Calculated minimum direct gap, static permittivity and bulk modulus of crystals that contain zirconium

The table lists the minimum direct gap, static permittivity and bulk modulus of 10 crystals that contain zirconium, as calculated with PBEsol in VASP.

| crystal | structure | minimum direct gap (eV) | static relative permittivity | bulk modulus (GPa) |
|---|---|---|---|---|
| ZrGeO4 | P-42_1m | 2.5 | 41.88 | 212 |
| Mg4ZrSnO8 | F-43m | 2.6 | 9.70 | 151 |
| ZrWMoO8 | Cm | 2.8 | 16.82 | 21 |
| ZrSiO4 | F-43m | 5.0 | 4.17 | 108 |
| ZrSi3Ge2N8 | C2 | 1.8 | 13.56 | 187 |
| ZrGeO4 | P4/nbm | 3.6 | 21.00 | 234 |
| ZrGeO4 | I-4m2 | 3.4 | 13.19 | 180 |
| ZrSi4C5 | I-4 | 1.9 | 15.29 | 200 |
| ZrHfTiSiO8 | I-4 | 3.4 | 21.21 | 233 |
| ZrHf2O6 | C222 | 4.7 | 4.71 | 72 |

Values of bulk modulus extend from 21 GPa, calculated for ZrWMoO8, up to 234 GPa, calculated for ZrGeO4 (P4/nbm). A higher static permittivity is in general accompanied by a higher bulk modulus.

The tendency is not followed by ZrWMoO8 and Mg4ZrSnO8. Although the static permittivity of ZrWMoO8 is higher (16.82 against 9.70), its bulk modulus is lower than that of Mg4ZrSnO8 (21 GPa against 151 GPa). A mean bulk modulus of 203 GPa is found for the 4 crystals that contain germanium. The others average 131 GPa. The ability to make all of these crystals is not demonstrated by such calculations, and some of them are known only on paper.